Calculated formation energy, density and volume per atom for crystals of space group P4/nmm

Let's look at 10 crystals of space group P4/nmm. We use VASP 6.6.1 with rev-vdW-DF2 to calculate their formation energy, density and volume per atom, and the table sums them up. We work out the mean atomic mass from the formula, so it isn't a result of the calculations.

| crystal | formation energy (eV/atom) | density (g/cm³) | volume per atom (Å³) | mean atomic mass (u) |
|---|---|---|---|---|
| MgSn2O3 | −1.79 | 4.9 | 17.627 | 51.62 |
| ZnSn2O3 | −1.35 | 5.6 | 17.307 | 58.47 |
| CdCuO2 | −0.63 | 6.7 | 12.920 | 51.99 |
| SrSnF4 | −3.21 | 4.9 | 15.922 | 47.05 |
| SrSn2O3 | −1.73 | 4.8 | 21.385 | 62.17 |
| BaSn2O3 | −1.71 | 5.2 | 22.373 | 70.46 |
| ZnO | −1.15 | 4.9 | 13.783 | 40.69 |
| SnPbTeSe | −0.43 | 7.2 | 30.813 | 133.12 |
| ZnCuO2 | −0.86 | 5.4 | 12.345 | 40.23 |
| CaSn2O3 | −1.88 | 5.3 | 16.910 | 54.25 |

The table shows a clear tendency. Crystals whose volume per atom is larger mostly have a mean atomic mass that is higher too. Not every pair follows it. MgSn2O3 has a volume per atom of 17.627 Å³ and CaSn2O3 one of 16.910 Å³, but the mean atomic mass of MgSn2O3 is 51.62 u, which is lower than the 54.25 u of CaSn2O3. If we split the table, the 7 crystals that contain tin average 20.334 Å³ in volume per atom, while the rest average 13.016 Å³.